**Density and minimum optical phonon frequency of crystals of space group I4/mmm**

Here we look at 8 crystals of space group I4/mmm. Their density and minimum optical phonon frequency were calculated with PET-OMat-S in UPET and are given in the table.

| crystal | density (g/cm³) | min. optical phonon at Γ (cm⁻¹) |
|---|---|---|
| InPd4Sn2Sb | 8.858 | -95.84 |
| InAg4Sn2Sb | 7.599 | -59.52 |
| CaPd2As2 | 6.870 | 30.55 |
| Ga2In3 | 6.570 | 33.33 |
| NaGa4 | 4.824 | 52.19 |
| YAu2 | 12.603 | 69.68 |
| VAg8 | 9.535 | 81.31 |
| V8Cr | 6.420 | 146.03 |

The highest density belongs to YAu2 (12.603 g/cm³). The lowest density belongs to NaGa4 (4.824 g/cm³). For these crystals, the density and the minimum optical phonon frequency seem to vary independently of each other. Imaginary phonon frequencies are listed in the table as negative numbers. Where one appears, the structure is not stable in this form.